The table below gives the defect formation energy and maximum gap near the Fermi level of 18 point defects in crystals that contain molybdenum, all calculated with PBE+D3(BJ) in VASP 6.6.1.

| crystal | crystal structure | defect | defect formation energy (eV) | max. gap near the Fermi level (eV) |
|---|---|---|---|---|
| WMoS4 | R3m | S-on-W antisite, cell of 24 atoms | 6.279 | 0.29 |
| WMo3S8 | Pmm2 | S-on-Mo antisite (site 3 of 3), cell of 24 atoms | 5.929 | 0.31 |
| Mo2Se3S | P3m1 | Se-on-Mo antisite (next to 3 S and 3 Se), cell of 24 atoms | 5.427 | 0.34 |
| WMoSe3S | P3m1 | Se-on-W antisite, cell of 24 atoms | 5.235 | 0.34 |
| WMoSeS3 | P3m1 | S vacancy (site 2 of 3), cell of 23 atoms | 3.409 | 0.20 |
| W3MoS8 | Imm2 | S vacancy (site 4 of 4), cell of 23 atoms | 3.374 | 0.22 |
| Mo4Se7S | Pm | Se vacancy (site 2 of 7), cell of 23 atoms | 3.070 | 0.29 |
| Mo2TeSe3 | P3m1 | Cu interstitial, cell of 25 atoms | 1.532 | 0.26 |
| Mo4TeSe4S3 | Cm | Se-on-S antisite (site 3 of 3), cell of 24 atoms | 0.515 | 0.58 |
| Mo4Se3S5 | Pm | Se-on-S antisite (site 1 of 5), cell of 24 atoms | 0.487 | 0.64 |
| WMoTe2S2 | P3m1 | W-on-Mo antisite, cell of 24 atoms | 0.399 | 0.44 |
| WMoSe4 | P-6m2 | W-on-Mo antisite, +0.75% biaxial strain in the (0001) plane, cell of 24 atoms | 0.355 | 0.79 |
| W2Mo2SeS7 | Pm | W-on-Mo antisite (next to 6 S), cell of 24 atoms | 0.191 | 0.82 |
| W3MoSe6S2 | P3m1 | O interstitial, cell of 37 atoms | 0.102 | 0.61 |
| TaReMo2S8 | Pmm2 | Ta-on-Mo antisite (site 2 of 2), cell of 24 atoms | -0.452 | 0.36 |
| Mo2SeS3 | P-3m1 | S-on-Se antisite, cell of 36 atoms | -0.569 | 0.60 |
| Mo4Te3SeS4 | Pm | Se-on-Te antisite (site 3 of 3), cell of 24 atoms | -0.623 | 0.65 |
| WMoTeS3 | Imm2 | S-on-Te antisite, cell of 24 atoms | -1.420 | 0.54 |

In this table the highest defect formation energy belongs to the S-on-W antisite in WMoS4 (6.279 eV) and the lowest to the S-on-Te antisite in WMoTeS3 (-1.420 eV). A higher defect formation energy generally goes with a smaller maximum gap near the Fermi level in this table, with some exceptions. The tendency does not hold for the W-on-Mo antisite in WMoSe4 and the S-on-Te antisite in WMoTeS3. With a defect formation energy of 0.355 eV, the W-on-Mo antisite in WMoSe4 exceeds the S-on-Te antisite in WMoTeS3 (-1.420 eV), while its maximum gap near the Fermi level of 0.79 eV is larger than the 0.54 eV of the S-on-Te antisite in WMoTeS3. The 5 crystals that contain tellurium have a mean defect formation energy of 0.081 eV, against 2.526 eV for the others.

Only neutral defects are treated, and the energies refer to atoms exchanged with the pure elements.